# Point defects in crystals that contain caesium: calculated defect formation energy and maximum shift of a host atom

Below, 6 point defects in crystals that contain caesium are listed together with their defect formation energy and maximum shift of a host atom, which were obtained from PBEsol calculations in the unnamed code.

| crystal | crystal structure | defect | defect formation energy (eV) | max. shift of a host atom (Å) |
|---|---|---|---|---|
| CsMnSb | P4/nmm | Mn interstitial, cell of 25 atoms | 1.837 | 0.600 |
| CsOs2O6 | Fd-3m | Os interstitial, cell of 37 atoms | 3.862 | 0.788 |
| Cs2HgGeCl6 | Amm2 | Hg interstitial, cell of 31 atoms | 1.354 | 1.024 |
| CsCN | Amm2 | C interstitial, cell of 37 atoms | 0.399 | 1.026 |
| CsGdCdTe3 | Cmcm | Te interstitial, cell of 37 atoms | 1.356 | 1.344 |
| Cs3Rb3IBr2Cl3 | Cmm2 | Rb interstitial, cell of 37 atoms | 2.984 | 1.408 |

Of all entries, the Rb interstitial in Cs3Rb3IBr2Cl3 has the largest maximum shift of a host atom, at 1.408 Å, while the Mn interstitial in CsMnSb has the smallest, at 0.600 Å. In this set, the maximum shift of a host atom and the defect formation energy appear to be unrelated. The defects are taken as neutral, and their energies refer to atoms exchanged with the pure elements.